### Current results on formation energy and effective hole mass for crystals of space group R-3m

In this round I calculated formation energy and effective hole mass for 10 crystals of space group R-3m using the unnamed plane-wave code with HSE06, and I list the values here.

\begin{tabular}{lrr}
\hline
crystal & formation energy (eV/atom) & hole mass (mₑ) \\
\hline
Ga4C3 & 0.47 & 0.38 \\
MgSn3C4N8 & 0.11 & 0.53 \\
MgZn3C4N8 & -0.18 & 0.68 \\
Mg3ZnC4N8 & -0.49 & 0.90 \\
Al4GaN5 & -1.09 & 0.95 \\
GaCuO2 & -1.43 & 2.50 \\
Ca2AuBrO2 & -2.12 & 0.84 \\
ScSiO & -2.18 & 0.80 \\
ScAuO2 & -2.33 & 0.39 \\
ScAgO2 & -2.40 & 0.72 \\
\hline
\end{tabular}

In this table, the formation energy and the effective hole mass show no clear connection.